### Computed effective hole masses of selected crystals that contain antimony

For 9 crystals that contain antimony, the effective hole masses were calculated with r2SCAN using the unnamed plane-wave code, and the results are given below. The calculations used crystal structures that had been relaxed beforehand with rVV10. The mean atomic mass in the table is not a calculated result but follows directly from the formula.

```
crystal	structure	hole mass (mₑ)	mean atomic mass (u)
In3GeSbS7	P3m1	0.559	63.61
GeBi2Sb2Te7	P-3m1	0.073	135.61
GeBiSb3Te7	P3m1	0.057	128.34
Sc3GeSbS7	P3m1	0.628	46.14
GeSb2Te2Se2	R3m	0.299	104.18
ScGe2SbTe5	P3m1	0.110	105.55
GeBiSb3S7	P3m1	0.380	72.61
YGe2SbTe5	P3m1	0.158	110.44
Ge2BiSbTe5	P3m1	0.075	123.78
```

The largest effective hole mass belongs to Sc3GeSbS7, at 0.628 mₑ, while GeBiSb3Te7 has the smallest, at 0.057 mₑ. The effective hole mass and the mean atomic mass tend to move in opposite directions: a larger effective hole mass usually goes with a lower mean atomic mass. The tendency does not hold for GeBi2Sb2Te7 and GeBiSb3Te7. Although the effective hole mass of GeBi2Sb2Te7 is larger (0.073 mₑ against 0.057 mₑ), its mean atomic mass is higher (135.61 u against 128.34 u). For the 3 crystals that contain sulfur, the mean effective hole mass comes to 0.522 mₑ. The remaining crystals have a mean of 0.129 mₑ.